Overview of ionisation energy, mean nearest-neighbour distance and surface energy in films with (010) faces

The ionisation energy, mean nearest-neighbour distance and surface energy shown here for 7 films with (010) faces come from vdW-DF-cx calculations run in SIESTA.

| crystal | crystal structure | film | ionisation energy (eV) | mean nearest-neighbour distance (Å) | surface energy (J/m²) |
|---|---|---|---|---|---|
| CdSb(010) | Pbca | 12.2 Å | 4.47 | 2.813 | 0.49 |
| ZnWO4(010) | P2/c | 17.5 Å | 7.18 | 1.877 | 0.66 |
| CaZnF4(010) | Cmmm | 3.5 Å | 6.44 | 2.119 | 0.82 |
| Ta2O5(010) | Cmmm | 6.5 Å | 5.50 | 1.930 | 0.96 |
| SiGeO4(010) | Cmmm | 9.3 Å | 7.56 | 1.818 | 1.54 |
| TiSiO4(010) | Cmmm | 9.4 Å | 7.34 | 1.832 | 1.61 |
| ZrO2(010) | P2_1/c | 5.2 Å | 3.69 | 1.987 | 2.68 |

- In most cases, the crystals whose mean nearest-neighbour distance is larger have a lower ionisation energy.
- CdSb(010) and ZrO2(010) go against this tendency. The mean nearest-neighbour distance of CdSb(010) is larger (2.813 Å against 1.987 Å), but its ionisation energy is higher (4.47 eV against 3.69 eV).
- The highest ionisation energy in the table belongs to SiGeO4(010) (7.56 eV), the lowest to ZrO2(010) (3.69 eV).